# Work function and density of states near the Fermi level of films that contain silicon

The table below lists 7 films that contain silicon. For each crystal it gives the work function and density of states near the Fermi level. All values were calculated with PBE in GPAW. Keep in mind how the structures were prepared. They were relaxed earlier with PBEsol.

<table>
<tr><th>crystal</th><th>crystal structure</th><th>film</th><th>work function (eV)</th><th>DOS within 0.2 eV of the Fermi level (states/eV per atom)</th></tr>
<tr><td>MoSi2(100)</td><td>–</td><td>8 Å, Mo at the surface</td><td>4.772</td><td>0.573</td></tr>
<tr><td>ZrTi2TaSi4(100)</td><td>–</td><td>10 Å, Ta at the surface</td><td>4.072</td><td>0.493</td></tr>
<tr><td>ZrNiSi2(100)</td><td>Pmn2_1</td><td>7.7 Å</td><td>3.989</td><td>0.342</td></tr>
<tr><td>Ti2Si3Ge(001)</td><td>P2/c</td><td>8.6 Å</td><td>3.811</td><td>0.673</td></tr>
<tr><td>Ta2WSi6(001)</td><td>C222</td><td>13.1 Å</td><td>4.007</td><td>0.593</td></tr>
<tr><td>Co4SiGe3(010)</td><td>Cm</td><td>7.3 Å</td><td>4.584</td><td>0.830</td></tr>
<tr><td>TiSi2(001)</td><td>Cmcm</td><td>8.9 Å</td><td>4.473</td><td>0.344</td></tr>
</table>

The density of states near the Fermi level does not rise or fall in any clear way with the work function. For these crystals, the two seem unrelated. Which crystal has the largest work function? The answer is MoSi2(100), with 4.772 eV. The smallest work function is found for Ti2Si3Ge(001), with 3.811 eV. Compare ZrNiSi2(100) and Ta2WSi6(001). Their work function is almost the same, 3.989 eV and 4.007 eV. Their density of states near the Fermi level is clearly different, 0.342 states/eV per atom and 0.593 states/eV per atom.